The following table gives calculated values of density, formation energy, bulk modulus and elastic constant C11 for 12 crystals that contain nickel. The calculations were carried out in MACE at the MACE-MPA-0 level.

```
crystal,structure,density (g/cm³),formation energy (eV/atom),bulk modulus (GPa),C11 (GPa)
NiTe,NiAs type,8.3,-0.2040,92.98,146
Ni3Pd4,R-3m,10.4,0.0571,170.32,273
MnFe2NiGe2,P3m1,8.4,-0.1519,129.30,240
Al5Ni,P4/mmm,3.6,-0.2115,100.49,146
Ti2MnAl2FeNi2,P-4m2,6.3,-0.4760,148.11,267
Ni4Sb3S5,R3,6.2,-0.2627,92.29,139
AlNiCu2,F-43m,7.3,-0.2709,143.76,147
FeNi4Cu2Pt,P4mm,10.6,-0.0365,188.82,242
La2CoNiS6,R-3,5.2,-1.1520,97.15,132
NiCu3Ru,I4mm,9.6,0.1643,164.31,251
Ni6WMo,P-6m2,11.0,-0.0560,209.59,330
Hf2VNi,P4/mmm,11.4,-0.1656,115.34,191
```

At the upper end of the bulk modulus values stands Ni6WMo with 209.59 GPa, and at the lower end stands Ni4Sb3S5 with 92.29 GPa. The bulk modulus and the elastic constant C11 broadly rise together: crystals whose bulk modulus is higher usually also have a higher elastic constant C11. An exception to the trend appears when FeNi4Cu2Pt is compared with Ti2MnAl2FeNi2. The bulk modulus of FeNi4Cu2Pt, 188.82 GPa, is higher than that of Ti2MnAl2FeNi2, 148.11 GPa, and still its elastic constant C11 is lower, 242 GPa against 267 GPa. Averaged over the 3 crystals that contain copper, the bulk modulus comes to 165.63 GPa, compared with 128.40 GPa for the others.